## Crystals of space group C2/m: calculated density, formation energy and mean nearest-neighbour distance

Listed here are 14 crystals of space group C2/m together with their density, formation energy and mean nearest-neighbour distance, as calculated in Quantum ESPRESSO 7.5 at the PBE level.

```
crystal,density (g/cm³),formation energy (eV/atom),mean nearest-neighbour distance (Å)
NaLiCO3,2.165,-1.718,1.59
MnFeS2O8,3.408,-1.319,1.59
YScSi2O7,3.668,-3.181,1.74
Cu2SO5,3.905,-0.893,1.65
Ti3VO8,4.249,-2.835,1.94
YSc6InN8,5.016,-1.575,2.25
Sb4PClO4,5.683,-0.838,2.28
LiFePd2O4,6.598,-0.987,1.91
GaIn5Sb6,6.751,0.022,2.99
Zr2CN,6.848,-1.391,2.31
Zr5C2N3,6.935,-1.471,2.30
Sr2HfRuO6,6.957,-2.579,2.12
Co6Pd,9.360,0.055,2.48
Ga2Pt3Sb2,11.220,-0.479,2.60
```

Although the density is nearly equal for GaIn5Sb6 and Zr2CN (6.751 g/cm³ against 6.848 g/cm³), their mean nearest-neighbour distance differs markedly: 2.99 Å against 2.31 Å. The mean nearest-neighbour distance and the density tend to go up and down together across the table. Sr2HfRuO6 and GaIn5Sb6 run against this trend. The density of Sr2HfRuO6 is higher (6.957 g/cm³ versus 6.751 g/cm³), while its mean nearest-neighbour distance is smaller (2.12 Å versus 2.99 Å).